**Calculated formation energy and Fermi velocity for crystals that contain oxygen**

Listed below are 6 crystals that contain oxygen together with their formation energy and Fermi velocity. The values come from PW91 calculations performed in VASP. The mean atomic mass requires no calculation beyond the chemical formula of each crystal.

```
crystal	structure	mean atomic mass (u)	formation energy (eV/atom)	mean Fermi velocity (×10⁵ m/s)
FePbO2	P4/mmm	74	-0.6147	1.464
HfMoCO	P3m1	76	-1.0282	2.306
ZnFeO2	P4/mmm	38	-1.0721	1.949
SrFeO2	P4/mmm	44	-1.5534	1.538
CaCuO2	P4/mmm	34	-1.8679	6.501
CaCoO2	P4/mmm	33	-1.9571	2.535
```

A higher Fermi velocity usually goes with a lower formation energy in this table. The trend does not hold for HfMoCO and SrFeO2. Although the Fermi velocity of HfMoCO is higher (2.306 ×10⁵ m/s compared with 1.538 ×10⁵ m/s), its formation energy of -1.0282 eV/atom is higher than the -1.5534 eV/atom of SrFeO2. For the 3 entries that contain iron, the Fermi velocity averages 1.650 ×10⁵ m/s. The corresponding mean for the other entries is 3.781 ×10⁵ m/s.